### Crystals of the CsCl type that contain lithium: calculated density and volume per atom

For 15 crystals of the CsCl type that contain lithium I computed density and volume per atom at the PBEsol level in GPAW. The table gives the values. The mean atomic mass is given by the formula and was not part of the calculations.

<table>
<tr><th>crystal</th><th>mean atomic mass (u)</th><th>density (g/cm³)</th><th>volume per atom (Å³)</th></tr>
<tr><td>KLi</td><td>23.02</td><td>0.9</td><td>44.24</td></tr>
<tr><td>LiMg</td><td>15.62</td><td>1.3</td><td>19.96</td></tr>
<tr><td>LiTi</td><td>27.40</td><td>2.9</td><td>15.56</td></tr>
<tr><td>LiZn</td><td>36.16</td><td>4.3</td><td>14.04</td></tr>
<tr><td>LiLa</td><td>72.92</td><td>4.3</td><td>27.84</td></tr>
<tr><td>LiNi</td><td>32.82</td><td>5.0</td><td>10.86</td></tr>
<tr><td>LiIn</td><td>60.88</td><td>5.4</td><td>18.62</td></tr>
<tr><td>LiNb</td><td>49.92</td><td>5.6</td><td>14.90</td></tr>
<tr><td>LiCd</td><td>59.67</td><td>5.8</td><td>17.23</td></tr>
<tr><td>LiAg</td><td>57.41</td><td>6.3</td><td>15.22</td></tr>
<tr><td>LiPd</td><td>56.68</td><td>7.3</td><td>12.90</td></tr>
<tr><td>LiPb</td><td>107.07</td><td>8.2</td><td>21.60</td></tr>
<tr><td>LiHg</td><td>103.77</td><td>9.8</td><td>17.63</td></tr>
<tr><td>LiAu</td><td>101.95</td><td>11.5</td><td>14.70</td></tr>
<tr><td>LiPt</td><td>101.01</td><td>13.4</td><td>12.53</td></tr>
</table>

The highest density in the table belongs to LiPt (13.4 g/cm³), the lowest to KLi (0.9 g/cm³). As a rule, the density is higher where the mean atomic mass is higher, though not in every case.

LiLa and LiPd are an exception. LiLa has the higher mean atomic mass (72.92 u against 56.68 u). Yet its density is lower, at 4.3 g/cm³ against 7.3 g/cm³. Why is LiLa less dense than LiPd when its atoms are heavier? They take up more room, 27.84 Å³ per atom compared with 12.90 Å³, and density is mean atomic mass over volume per atom. The series LiZn 4.3 g/cm³, LiCd 5.8 g/cm³, LiHg 9.8 g/cm³ shows the density rising at each step down the group.